**Calculated values of maximum shift of a host atom and outward shift of the neighbours: point defects in crystals that contain antimony**

The following values of maximum shift of a host atom and outward shift of the neighbours for 16 point defects in crystals that contain antimony are calculated, not measured. The calculations used MACE-MPA-0+D3(BJ) as implemented in MACE.

| crystal | crystal structure | defect | max. shift of a host atom (Å) | mean outward shift of neighbours (Å) |
|---|---|---|---|---|
| In2SbP | P-4m2 | P vacancy, cell of 31 atoms | 0.6 | -0.49 |
| Al3SbAs2 | P3m1 | As vacancy (site 1 of 2), cell of 23 atoms | 1.5 | -0.48 |
| Sb2Se3 | Pnma | Se vacancy (1-fold site), cell of 39 atoms | 0.5 | -0.46 |
| Al5GaSb2P4 | Cm | P vacancy (site 2 of 4), cell of 23 atoms | 0.6 | -0.29 |
| Al4SbAs2P | Pm | P-on-Sb antisite, cell of 32 atoms | 0.2 | -0.23 |
| AlInSbP | R3m | In vacancy, cell of 27 atoms | 0.5 | -0.22 |
| AlGaSbAs | R3m | Al vacancy, +0.8% biaxial strain in the (0001) plane, cell of 27 atoms | 0.5 | -0.17 |
| Ga4SbAs2P | Pmm2 | As-on-Sb antisite, cell of 32 atoms | 0.1 | -0.13 |
| ScSb3Te4Se2 | R3m | Sb-on-Te antisite (site 4 of 4), cell of 30 atoms | 0.1 | -0.06 |
| Bi2Sb2Te3Se3 | C2/m | Te-on-Bi antisite, cell of 30 atoms | 0.1 | -0.03 |
| AlGa2In5Sb8 | Amm2 | In-on-Sb antisite (next to 2 Ga and 2 In), cell of 32 atoms | 0.1 | -0.03 |
| BiSb3Te6 | R3m | Te-on-Sb antisite (site 2 of 3), cell of 30 atoms | 0.1 | 0.02 |
| AgSbBr4 | P2/m | Ag vacancy, cell of 23 atoms | 0.1 | 0.03 |
| Sb2Te2Se | R3m | Te-on-Sb antisite (next to 6 Te), cell of 35 atoms | 0.1 | 0.03 |
| Cd2Sb2O7 | Fd-3m | Sb vacancy, cell of 43 atoms | 0.2 | 0.09 |
| Sb4Te3S3 | P-1 | Sb vacancy (6-fold site), cell of 29 atoms | 0.4 | 0.10 |

As a rule, though not always, a larger outward shift of the neighbours comes with a smaller maximum shift of a host atom. The Sb vacancy in Sb4Te3S3 and the As-on-Sb antisite in Ga4SbAs2P run against this trend. The outward shift of the neighbours of the Sb vacancy in Sb4Te3S3 is larger (0.10 Å versus -0.13 Å), while its maximum shift of a host atom is larger (0.4 Å versus 0.1 Å). Among the 5 crystals that contain tellurium, the outward shift of the neighbours averages 0.01 Å. Among the remaining crystals it averages -0.22 Å.